### Table of ionisation energy, electron affinity and band gap for films that contain bromine

In the table, 6 films that contain bromine are listed together with their ionisation energy, electron affinity and band gap, obtained from LDA calculations performed in CP2K. The crystal structures used here had previously been relaxed with PBEsol.

| crystal | crystal structure | film | ionisation energy (eV) | electron affinity (eV) | band gap (eV) |
|---|---|---|---|---|---|
| KBrF6(11-20) | R-3 | 3.8 Å | 8.913 | 5.131 | 3.782 |
| CsBrF(110) | I4/mmm | 12.1 Å | 5.827 | 3.358 | 2.470 |
| Cu2BrCl(010) | Pmc2_1 | 6.6 Å | 5.273 | 3.914 | 1.359 |
| Ag5Br2Cl3(100) | Immm | 5.9 Å | 5.652 | 5.324 | 0.327 |
| CsRbSiI5Br(010) | Imm2 | 11.9 Å | 5.724 | 5.552 | 0.172 |
| KTiPBr(11-20) | R3m | 3.8 Å | 3.231 | 3.078 | 0.152 |

The band gaps range from 0.152 eV for KTiPBr(11-20) to 3.782 eV for KBrF6(11-20). In general, the ionisation energy is higher where the band gap is larger. This does not hold for Cu2BrCl(010) compared with CsRbSiI5Br(010). With a larger band gap, 1.359 eV versus 0.172 eV, Cu2BrCl(010) nonetheless has a lower ionisation energy, 5.273 eV versus 5.724 eV.